Crystals that contain bismuth compared by Debye temperature and elastic constant C11

All values in the table are calculated. They cover the Debye temperature and elastic constant C11 of 12 crystals that contain bismuth and come from PBE runs in the unnamed code.

```
crystal            structure  elastic Debye temperature (K)  C11 (GPa)
NaBiTe2                 R-3m                          163.9      55.04
NaBi                  P4/mmm                          162.0      71.19
BaNaTiBiO6             F-43m                          451.7     259.06
Na3BiO4                I-42m                          241.6      48.16
Li2NbBiO6                R-3                          518.7     218.04
AlBiO3      cubic perovskite                          542.9     307.94
CaLaBi2O6              Fm-3m                          317.3     229.81
YBi                rock salt                          207.2     129.00
LiGe2BiO6             P4/mmm                          544.0     282.34
LuPtBi          half-Heusler                          201.5     143.51
LuScAlBiO6                R3                          434.3     272.77
AgBiO2                  R-3m                          202.9     114.33
```

- Of these crystals, LiGe2BiO6 has the highest Debye temperature, at 544.0 K, whilst NaBi has the lowest Debye temperature, at 162.0 K.
- In most cases a crystal with a higher elastic constant C11 also has a higher Debye temperature.
- One exception is LuPtBi, whose elastic constant C11 of 143.51 GPa is higher than the 48.16 GPa of Na3BiO4, whilst its Debye temperature, 201.5 K, is lower than 241.6 K.
- Splitting the table, the 8 crystals that contain oxygen give a mean Debye temperature of 406.7 K, the remainder 183.7 K.